The unnamed code was used to compute the surface energy, ionisation energy, mean nearest-neighbour distance and band gap of 11 films that contain strontium with r2SCAN. The table collects the results.

| crystal | crystal structure | film | surface energy (J/m²) | ionisation energy (eV) | mean nearest-neighbour distance (Å) | band gap (eV) |
|---|---|---|---|---|---|---|
| Ba2Sr2P2O(100) | I4/mmm | 4.8 Å | 0.60 | 2.294 | 2.7771 | 0.9 |
| SrS3(100) | Aea2 | 13.5 Å | 0.33 | 4.640 | 2.3028 | 1.4 |
| Sr2ScBiO6(11-20) | R-3 | 5.8 Å | 1.13 | 5.713 | 2.0880 | 1.8 |
| SrN6(010) | Fddd | 8.6 Å | 0.40 | 5.749 | 1.3774 | 3.9 |
| Sr2TiSnO6(100) | I4/m | 8.5 Å | 1.27 | 6.454 | 2.0376 | 3.0 |
| SrCoGe2O6(001) | C2/c | 7.9 Å | 0.92 | 4.978 | 1.8312 | 1.8 |
| SrCl2(110) | fluorite | 7.3 Å | 0.35 | 6.265 | 2.9578 | 5.1 |
| SrF2(110) | fluorite | 4.1 Å | 0.58 | 7.399 | 2.3736 | 6.7 |
| Sr2ZnAsP(100) | Cmc2_1 | 6.3 Å | 0.97 | 3.650 | 2.6412 | 0.6 |
| SrSnS2(010) | P2_1/c | 17.5 Å | 0.29 | 4.054 | 2.6865 | 1.9 |
| SrCaTe2(110) | P4/mmm | 9.7 Å | 0.33 | 4.747 | 3.2164 | 2.3 |

Crystals with a larger band gap mostly have a higher ionisation energy as well. The rule is not strict, though. The tendency does not hold for SrCaTe2(110) and Sr2ScBiO6(11-20). With 2.3 eV against 1.8 eV, SrCaTe2(110) has the larger band gap, but with 4.747 eV against 5.713 eV, its ionisation energy is lower. The ionisation energy ranges from 2.294 eV for Ba2Sr2P2O(100) up to 7.399 eV for SrF2(110).